We calculated the change in volume per atom, distance to the site's neighbours and maximum gap near the Fermi level of 9 hafnium-doped crystals with PBE in Quantum ESPRESSO, and the table summarizes the results.

```
crystal    crystal structure                                                               defect  change in volume (%)  mean distance to neighbours (Å)  max. gap near the Fermi level (eV)
Y3ScO6                    R3                                           Hf-doped, cell of 30 atoms                 -0.90                             2.15                                4.36
BaZrO3      cubic perovskite                                           Hf-doped, cell of 35 atoms                 -0.22                             2.10                                3.23
SrZrO3                  Imma                                           Hf-doped, cell of 30 atoms                 -0.22                             2.10                                3.65
ZrO2                    Ccce  Hf-doped, +1.5% biaxial strain in the (110) plane, cell of 24 atoms                 -0.09                             2.07                                4.08
ScAlGa2N4               P3m1                                           Hf-doped, cell of 32 atoms                  0.61                             2.05                                2.28
TiVO3                    R3c                                           Hf-doped, cell of 40 atoms                  1.68                             2.10                                0.34
ScAlGa2O6                 R3                                           Hf-doped, cell of 40 atoms                  2.15                             2.10                                3.61
TiO2                P4_2/mnm                                           Hf-doped, cell of 24 atoms                  2.57                             2.07                                1.93
KLaTi2O6                Amm2                                           Hf-doped, cell of 30 atoms                  2.75                             2.08                                2.40
```

Hf-doped Y3ScO6 has the largest maximum gap near the Fermi level in the table (4.36 eV), and Hf-doped TiVO3 the smallest (0.34 eV). The maximum gap near the Fermi level and the change in volume per atom tend to move in opposite directions here: a larger maximum gap near the Fermi level usually comes with a smaller change in volume per atom. Hf-doped KLaTi2O6 and Hf-doped TiVO3 go against this trend. Hf-doped KLaTi2O6 has the larger maximum gap near the Fermi level of the two (2.40 eV against 0.34 eV), yet its change in volume per atom (2.75 %) is larger than that of Hf-doped TiVO3 (1.68 %). Of the crystals in the table, 3 contain titanium. Their mean maximum gap near the Fermi level is 1.56 eV, while the others average 3.54 eV.